Calculated distance to the site's neighbours, maximum atomic spin moment and maximum gap near the Fermi level of point defects in crystals that contain nitrogen

The table lists the distance to the site's neighbours, maximum atomic spin moment and maximum gap near the Fermi level of 6 point defects in crystals that contain nitrogen, calculated with r2SCAN in the unnamed code.

| crystal | crystal structure | defect | mean distance to neighbours (Å) | max. spin moment of an atom (μB) | max. gap near the Fermi level (eV) |
|---|---|---|---|---|---|
| AlN | zinc blende | Mn-doped, cell of 54 atoms | 1.97 | 3.386 | 1.83 |
| Ge3N4 | P6_3/m | 4.17% Ni | 1.86 | 1.850 | 0.96 |
| Ta3N5 | Cmcm | Re-doped, cell of 48 atoms | 2.07 | 0.878 | 0.77 |
| Li2MnN2 | P-3m1 | 6.25% C | 2.01 | 2.671 | 0.65 |
| SiGe2Sn3N8 | Pm | Bi-doped, cell of 42 atoms | 2.18 | 0.244 | 0.32 |
| YSc5In2N8 | R3m | Si-doped, cell of 48 atoms | 2.59 | 0.180 | 0.30 |

Crystals with a larger maximum gap near the Fermi level tend to have a smaller distance to the site's neighbours. Compared with Ge3N4 with 4.17% Ni, Mn-doped AlN has a larger maximum gap near the Fermi level (1.83 eV against 0.96 eV), while its distance to the site's neighbours is larger (1.97 Å against 1.86 Å). Among the listed crystals, distance to the site's neighbours is largest for Si-doped YSc5In2N8 (2.59 Å) and smallest for Ge3N4 with 4.17% Ni (1.86 Å).